### Substitution energy and density of states near the Fermi level for a set of point defects in crystals that contain aluminium

This table holds calculated substitution energy and density of states near the Fermi level for 11 point defects in crystals that contain aluminium. The calculations were done in VASP 6.6.1 at the r2SCAN level.

| crystal | crystal structure | defect | substitution energy (eV) | DOS within 0.4 eV of the Fermi level (states/eV per atom) |
|---|---|---|---|---|
| Al2Ga4PN5 | P3m1 | Zn-doped, cell of 48 atoms | 2.1 | 0.0 |
| Al5Mo | R-3c | Zn-doped, cell of 36 atoms | 0.2 | 0.2 |
| HfAl3 | I4/mmm | Ta-doped, cell of 40 atoms | 0.7 | 0.3 |
| TiTaAl6 | Cmmm | Nb-doped, cell of 32 atoms | -0.4 | 0.3 |
| CaAlSi | P-6m2 | Sn-doped, cell of 24 atoms | 0.3 | 0.3 |
| Al2GaInSb4 | P222 | Cd-doped, cell of 32 atoms | -0.3 | 0.3 |
| Ti3VAl2C2 | P3m1 | Mn-doped, cell of 32 atoms | 1.4 | 0.4 |
| AlPt3 | P4/mbm | Sn-doped, cell of 32 atoms | 1.7 | 0.5 |
| TiAl5Ru6 | Cmmm | In-doped, cell of 36 atoms | 2.0 | 0.7 |
| AlRh3 | P6_3/mmc | Ga-doped, cell of 24 atoms | 0.7 | 0.8 |
| Sc2Al | P6_3/mmc | Si-doped, cell of 36 atoms | -0.5 | 1.0 |

No crystal in the table exceeds the substitution energy of Zn-doped Al2Ga4PN5, which is 2.1 eV, and none falls below that of Si-doped Sc2Al, which is -0.5 eV. Sorting the crystals by substitution energy does not bring the density of states near the Fermi level into any recognisable order. We treat the defects as neutral, and the energies given are for exchange of atoms with the pure elements.